## Computed values for crystals that contain aluminium: densities of states near the Fermi level

Below, the densities of states near the Fermi level of 10 crystals that contain aluminium are shown. These values were obtained from PBE calculations in SIESTA 5.4.2. For the structures, an earlier relaxation with PBEsol was used. The column of mean atomic mass comes from the formula, not from the calculations.

```
crystal           DOS within 0.2 eV of the Fermi level (states/eV per atom)  mean atomic mass (u)
Ti3Al2WC2 (P3m1)                                                      0.353                    51
AlCuIr (Pmmm)                                                         0.737                    94
Al2In2As3N (R3m)                                                      0.089                    65
SrAl2Si2 (P-3m1)                                                      0.134                    40
Al4CuRu (R-3m)                                                        0.371                    45
Al3Rh (P-6m2)                                                         0.486                    46
Al2CuRu (Cmme)                                                        0.480                    55
AlInCu (Fmmm)                                                         0.352                    68
Al4Co3 (C2/m)                                                         0.891                    41
TiAl6W (P4/mmm)                                                       0.324                    49
```

The density of states near the Fermi level ranges from 0.089 states/eV per atom for Al2In2As3N to 0.891 states/eV per atom for Al4Co3. A clear link between mean atomic mass and density of states near the Fermi level is not seen here.